Computed distance to the site's neighbours and change in volume per atom of point defects in crystals that contain nitrogen

Here I collect 7 point defects in crystals that contain nitrogen and give their distance to the site's neighbours and change in volume per atom, each calculated with PET-MAD-S 1.6 using UPET.

| crystal | crystal structure | defect | mean distance to neighbours (Å) | change in volume (%) |
|---|---|---|---|---|
| TaWN2 | Pmm2 | 12.5% Sb | 2.395 | 2.7 |
| TiN | I4/mmm | F-doped, +0.75% biaxial strain in the (001) plane, cell of 32 atoms | 2.301 | 0.5 |
| Zr2TiN3 | P-3m1 | 12.5% Hf | 2.243 | -0.4 |
| ZrTiTa2N4 | Pmm2 | Hf-doped, −1% biaxial strain in the (001) plane, cell of 32 atoms | 2.207 | -0.2 |
| MoN | P6_3/mmc | 6.25% W | 2.119 | 0.2 |
| HfWN2 | P-6 | 11.1% Mo | 2.014 | -0.1 |
| Al2PN | R3m | 12.5% Si | 1.821 | -0.8 |

Of all the crystals here, TaWN2 with 12.5% Sb has the largest distance to the site's neighbours (2.395 Å), while Al2PN with 12.5% Si has the smallest (1.821 Å). As a tendency, the distance to the site's neighbours and the change in volume per atom rise together in this table. Compare Zr2TiN3 with 12.5% Hf with MoN with 6.25% W. Although Zr2TiN3 with 12.5% Hf has the larger distance to the site's neighbours, 2.243 Å against 2.119 Å, its change in volume per atom of -0.4 % is smaller than that of MoN with 6.25% W, 0.2 %.